**Fermi velocities of crystals of two elements**

For 13 crystals of two elements, the Fermi velocities were calculated at the LDA level using ABINIT. The results are collected in the following table. These calculations start from structures relaxed with PBEsol. The mean atomic mass is not a result of the calculations. It follows directly from the chemical formula.

| crystal | mean Fermi velocity (×10⁵ m/s) | mean atomic mass (u) |
|---|---|---|
| VN (WC type) | 2.49 | 32 |
| CrB (Cmcm) | 3.44 | 31 |
| ZrSe2 (fluorite) | 3.52 | 83 |
| NiB (Cmcm) | 4.77 | 35 |
| NiAg3 (Cu3Au type) | 5.28 | 96 |
| BaSi2 (CdI2 type) | 5.96 | 64 |
| NbB (Cmcm) | 5.99 | 52 |
| NbP (rock salt) | 6.82 | 62 |
| YIn3 (Cu3Au type) | 7.44 | 108 |
| TaMo2 (I4/mmm) | 7.86 | 124 |
| Al2Cu (P4/mmm) | 10.13 | 39 |
| SiC (WC type) | 10.66 | 20 |
| Al3Cu (R-3m) | 11.27 | 36 |

The highest Fermi velocity in the table belongs to Al3Cu, with 11.27 ×10⁵ m/s. The lowest belongs to VN, with 2.49 ×10⁵ m/s. The mean atomic mass and the Fermi velocity show no clear relation in this table.